Using the unnamed code at the r2SCAN+D4 level, the electron affinity, surface energy, band gap and ionisation energy were computed for 16 films with (110) faces, and the table below reports them.

| crystal | crystal structure | film | electron affinity (eV) | surface energy (J/m²) | band gap (eV) | ionisation energy (eV) |
|---|---|---|---|---|---|---|
| Mg3ZnO4(110) | P4/mmm | 10.6 Å | 1.82 | 1.2 | 3.1 | 4.899 |
| MgO(110) | rock salt | 6.0 Å | 2.29 | 2.6 | 2.6 | 4.896 |
| MgF2(110) | rutile | 13.1 Å | 2.41 | 0.9 | 7.0 | 9.374 |
| ThSiO4(110) | I4_1/amd | 10.1 Å | 2.52 | 1.4 | 4.7 | 7.265 |
| MgZnO2(110) | P4/mmm | 8.5 Å | 2.71 | 1.1 | 1.9 | 4.592 |
| ZnTe(110) | zinc blende | 8.7 Å | 3.07 | 0.4 | 2.4 | 5.429 |
| CdTe(110) | zinc blende | 11.7 Å | 3.76 | 0.3 | 1.7 | 5.509 |
| Cu2SiS3(110) | Cmc2_1 | 10.9 Å | 3.85 | 0.6 | 1.5 | 5.395 |
| GaSb(110) | zinc blende | 8.8 Å | 3.96 | 0.7 | 0.8 | 4.718 |
| BeTe(110) | zinc blende | 5.9 Å | 4.06 | 0.6 | 1.6 | 5.677 |
| CdSiBi2(110) | I-42d | 11.5 Å | 4.14 | 0.4 | 0.3 | 4.408 |
| AgGaS2(110) | I-42d | 14.0 Å | 4.17 | 0.6 | 2.1 | 6.224 |
| Cd2SeS(110) | I-42d | 8.4 Å | 4.18 | 0.5 | 1.9 | 6.120 |
| ZnCdO2(110) | P4/mmm | 6.8 Å | 4.36 | 0.8 | 0.3 | 4.682 |
| BP(110) | zinc blende | 11.3 Å | 5.27 | 2.3 | 0.5 | 5.736 |
| Ag2O3(110) | Fdd2 | 16.2 Å | 6.07 | 1.8 | 0.3 | 6.338 |

If the crystals that contain magnesium are taken separately, their 4 values of band gap average 3.6 eV, whereas the others average 1.5 eV. In general, a larger electron affinity goes along with a smaller band gap in these crystals, with some exceptions. A counterexample appears with AgGaS2(110) and Cu2SiS3(110): with 4.17 eV against 3.85 eV, AgGaS2(110) has the larger electron affinity, and still its band gap is larger, at 2.1 eV compared with 1.5 eV.